# Mean nearest-neighbour distance and shear modulus for a set of crystals of three elements

For 16 crystals of three elements, the table gives mean nearest-neighbour distance and shear modulus. The values come from LDA calculations run in Quantum ESPRESSO. Mean atomic masses come straight from the formulas, not from the calculations.

| crystal | structure | mean atomic mass (u) | mean nearest-neighbour distance (Å) | shear modulus (GPa) |
|---|---|---|---|---|
| SrMgGe | half-Heusler | 61.5 | 2.9775 | 22 |
| SrPb3S4 | Pm-3m | 104.7 | 2.9268 | 33 |
| CaMgGe | half-Heusler | 45.7 | 2.8637 | 33 |
| AlIn2As3 | P-3m1 | 80.2 | 2.7050 | 29 |
| Sc3GaPb | Pm-3m | 82.4 | 2.6709 | 39 |
| Sc3PbS4 | Pm-3m | 58.8 | 2.6570 | 52 |
| Ba3CdO4 | Pm-3m | 73.5 | 2.6522 | 39 |
| NbRuSi | half-Heusler | 74.0 | 2.5200 | 57 |
| AlCuGe | half-Heusler | 54.4 | 2.4975 | 10 |
| Ga3As2P | I-4m2 | 65.0 | 2.3870 | 49 |
| Sc3InN | Pm-3m | 52.7 | 2.3651 | 95 |
| B6Sb5P | P3m1 | 58.7 | 2.1634 | 95 |
| GaBiO3 | R3c | 65.3 | 1.9972 | 58 |
| Hf2VB6 | R-3m | 52.5 | 1.9666 | 245 |
| AlInO3 | P6_3/mmc | 38.0 | 1.9215 | 96 |
| Al5GaN6 | P31m | 24.1 | 1.8826 | 122 |

On the whole, mean nearest-neighbour distance runs against shear modulus: where the shear modulus is higher, the mean nearest-neighbour distance tends to be smaller. Sc3GaPb and AlCuGe go against this: Sc3GaPb has the higher shear modulus of the two (39 GPa against 10 GPa), yet its mean nearest-neighbour distance is larger, 2.6709 Å against 2.4975 Å. NbRuSi and GaBiO3 match closely in shear modulus (57 GPa, 58 GPa) and still differ clearly in mean nearest-neighbour distance (2.5200 Å, 1.9972 Å).